Band gaps for crystals of space group P-3m1

The table lists band gaps for 9 crystals of space group P-3m1, calculated with r2SCAN in Quantum ESPRESSO 7.5. The calculations use structures relaxed earlier with r2SCAN+D3(BJ). The column of mean atomic mass follows directly from each formula.

| crystal | mean atomic mass (u) | band gap (eV) |
|---|---|---|
| YI | 107.9 | 0.0 |
| YBr | 84.4 | 0.0 |
| ZrHf2S6 | 71.2 | 1.1 |
| ReMoS4 | 68.4 | 0.0 |
| YCl | 62.2 | 0.0 |
| ZrTiS4 | 44.6 | 0.5 |
| ZrTi2S6 | 42.1 | 0.4 |
| SiH | 14.5 | 2.2 |
| MgH2O2 | 11.7 | 5.3 |

As a tendency, mean atomic mass is lower in crystals whose band gap is larger. Compare ZrHf2S6 and YCl: band gap 1.1 eV against 0.0 eV, mean atomic mass 71.2 u against 62.2 u. Here the larger band gap comes with a mean atomic mass that is higher.